### Calculated minimum direct gap and entropy at 298 K for crystals that contain selenium

This table gives computed minimum direct gap and entropy at 298 K for 10 crystals that contain selenium. The calculations used PBEsol as implemented in VASP.

```
crystal      structure  minimum direct gap (eV)  entropy at 298 K (J/(K·mol of atoms))
MgHgTeSe           R3m                      0.2                                   43.6
Cd4TeSe3            Cm                      0.3                                   44.7
ZnIn2Se4           I-4                      0.9                                   40.0
HfSnSe4            I-4                      1.1                                   45.3
La2SeO2          P-3m1                      2.5                                   28.9
Li2Se     antifluorite                      3.4                                   25.0
Zn4Se3S          P-43m                      1.4                                   34.5
IrSbSe           P2_13                      1.4                                   31.8
KNaSe     half-Heusler                      2.1                                   42.1
GeSnSe4            I-4                      1.1                                   41.8
```

- We observe an inverse trend between the minimum direct gap and the entropy at 298 K. Exceptions may occur.
- An exception appears for HfSnSe4 and MgHgTeSe. Their minimum direct gaps are 1.1 eV and 0.2 eV, so the minimum direct gap of HfSnSe4 is larger. Their entropies at 298 K are 45.3 J/(K·mol of atoms) and 43.6 J/(K·mol of atoms), so the entropy at 298 K of HfSnSe4 is higher.
- KNaSe and ZnIn2Se4 form one more exception. The larger minimum direct gap belongs to KNaSe (2.1 eV, compared with 0.9 eV for ZnIn2Se4). The entropy at 298 K of KNaSe, at 42.1 J/(K·mol of atoms), is higher than the 40.0 J/(K·mol of atoms) found for ZnIn2Se4.
- At 45.3 J/(K·mol of atoms), HfSnSe4 shows the highest entropy at 298 K of the set. Li2Se shows the lowest, with 25.0 J/(K·mol of atoms).